**Calculated minimum direct gap and electron affinity for films that contain arsenic**

Below are the minimum direct gap and electron affinity of 10 films that contain arsenic. They were calculated with PySCF, using PBE. Structural relaxation had been done earlier with PBEsol, and those structures were used as input.

\begin{tabular}{lrrrr}
\hline
crystal & crystal structure & film & minimum direct gap (eV) & electron affinity (eV) \\
\hline
In5As4P(11-20) & R3m & 6.4 Å & 0.78 & 4.4 \\
CdAs(010) & Pbca & 11.7 Å & 0.58 & 4.1 \\
In2SbAs(110) & – & 9 Å, Sb at the surface & 0.65 & 3.8 \\
AlIn4AsP4(11-20) & R3m & 4.1 Å & 2.06 & 3.7 \\
InAs(110) & – & 9 Å, As at the surface & 0.88 & 4.0 \\
Ba2CdAs2(100) & Cmc2\_1 & 6.8 Å & 0.76 & 2.7 \\
B6As(0001) & R-3m & 7.9 Å & 1.35 & 4.2 \\
In3As2P(100) & Imm2 & 6.4 Å & 0.92 & 4.4 \\
K2HgAs(10-10) & P6\_3/mmc & 9.0 Å & 0.30 & 2.2 \\
AlInAs2(11-20) & R3m & 4.2 Å & 1.93 & 3.5 \\
\hline
\end{tabular}

In these results, minimum direct gap and electron affinity did not appear to be related in any clear way. The 6 crystals that contain indium had a mean electron affinity of 4.0 eV, the others one of 3.3 eV.